For 7 films that contain germanium I computed the work function and mean nearest-neighbour distance with PBE. The calculations were carried out in GPAW 26.7.0, and the table summarizes the results.

```
crystal       crystal structure    film  work function (eV)  mean nearest-neighbour distance (Å)
W3Si5Ge(010)               Imm2  14.6 Å               4.892                               2.5921
Ge5Pb(001)                 C2/m   9.8 Å               4.547                               2.5672
PtGe(010)                  Pnma   3.7 Å               4.887                               2.5611
MnGaGe(100)              P4/nmm   9.9 Å               4.502                               2.4967
Rh2SiGe(100)             Pmn2_1   9.6 Å               4.622                               2.4112
CoGe(100)                  C2/m  11.6 Å               4.467                               2.3731
MoGeO4(010)                Cmmm  10.1 Å               5.134                               1.9053
```

The calculated mean nearest-neighbour distance is smallest for MoGeO4(010), with 1.9053 Å, and largest for W3Si5Ge(010), with 2.5921 Å. In this table I find no clear relation between the work function and the mean nearest-neighbour distance.